### Numerical experiment: formation energy, density and volume per atom of crystals of space group Cm

rev-vdW-DF2 calculations in CP2K supplied the formation energy, density and volume per atom of the 6 crystals of space group Cm in the following table. Only the mean atomic mass is not a computed value. It is given by the formula of each crystal.

| crystal | mean atomic mass (u) | formation energy (eV/atom) | density (g/cm³) | volume per atom (Å³) |
|---|---|---|---|---|
| Al6Se5S | 49 | -0.8135 | 3.295 | 24.73 |
| Zr2SeS3 | 60 | -1.6601 | 4.250 | 23.29 |
| Se7S | 73 | 0.1119 | 5.120 | 23.71 |
| HfSeS | 97 | -1.6128 | 6.869 | 23.33 |
| ScGe2SbTe5 | 106 | -0.3871 | 5.657 | 30.98 |
| Bi2Sb2Te3Se3 | 128 | -0.2247 | 6.721 | 31.66 |

Sorting the table by mean atomic mass shows the density increasing for the most part. The tendency fails for ScGe2SbTe5 relative to HfSeS: the mean atomic mass is higher for ScGe2SbTe5 (106 u, as against 97 u), whereas the density is lower (5.657 g/cm³, as against 6.869 g/cm³). The lower density of ScGe2SbTe5 compared with HfSeS, despite its heavier atoms, is explained by the volume per atom: 30.98 Å³ for ScGe2SbTe5 against 23.33 Å³ for HfSeS. The density ranges from 3.295 g/cm³ for Al6Se5S to 6.869 g/cm³ for HfSeS.